Calculated distance to the site's neighbours and substitution energy for gallium-doped crystals

The table below gives the distance to the site's neighbours and substitution energy of 14 gallium-doped crystals, as calculated with PET-OMAD-S in UPET 0.3.1.

```
crystal    crystal structure                      defect  mean distance to neighbours (Å)  substitution energy (eV)
MgZnO2                    C2  Ga-doped, cell of 36 atoms                           1.8907                    -0.186
ZnO                rock salt  Ga-doped, cell of 32 atoms                           2.0391                    -0.112
MgCu2SiS4             Pmn2_1  Ga-doped, cell of 32 atoms                           2.2659                     0.312
In4AsP3                  R3m  Ga-doped, cell of 32 atoms                           2.4173                    -0.183
CaSi2                   R-3m  Ga-doped, cell of 48 atoms                           2.4731                     0.199
Al8CuPt3                Cmmm  Ga-doped, cell of 24 atoms                           2.5524                     0.406
Ti7PtSi8                  Pm  Ga-doped, cell of 32 atoms                           2.6256                     0.354
WMo2Si6                 C222  Ga-doped, cell of 36 atoms                           2.6326                     0.264
WSiGe                     Cm  Ga-doped, cell of 45 atoms                           2.6691                    -0.137
ScPd6Sb               P4/mmm  Ga-doped, cell of 32 atoms                           2.7633                    -0.317
CsGeBr3                  R3m  Ga-doped, cell of 35 atoms                           2.7767                    -0.135
HgPd                  P4/mmm  Ga-doped, cell of 32 atoms                           2.8213                    -0.573
Cd8Au5                 I-43m  Ga-doped, cell of 26 atoms                           3.0518                     0.512
SrHg               CsCl type  Ga-doped, cell of 32 atoms                           3.3662                     0.475
```

No clear tendency is found when the distance to the site's neighbours is compared with the substitution energy in this set. The substitution energy is highest for Ga-doped Cd8Au5 (0.512 eV) and lowest for Ga-doped HgPd (-0.573 eV).

The defects are taken as neutral, and their energies refer to atoms exchanged with the pure elements.